Below are calculated values of the density and mean nearest-neighbour distance for 11 crystals of four elements. The method throughout was PBEsol, run in VASP.

```
crystal	density (g/cm³)	mean nearest-neighbour distance (Å)
GaCdAsSe (R3m)	5.5	2.50
ZrHf2TiO8 (Immm)	7.2	2.01
Ta2NbCN2 (Pm)	11.9	2.08
Ac2AsH2Br (P-3m1)	7.7	2.70
Ni3PdPt4Si8 (Pm)	9.7	2.35
Ti4PdPt3Sn4 (P-43m)	9.7	2.65
CaSnBN (P4/nmm)	4.4	1.94
PtSn3Se2S6 (C2)	5.4	2.48
AlIn3Ag4Se8 (C2)	5.6	2.54
NbV2IrO8 (Cmmm)	6.9	1.92
AlCdAuO4 (R3m)	7.7	2.00
```

In this table there is no clear relation between mean nearest-neighbour distance and density. Mean nearest-neighbour distance runs from 1.92 Å for NbV2IrO8 up to 2.70 Å for Ac2AsH2Br.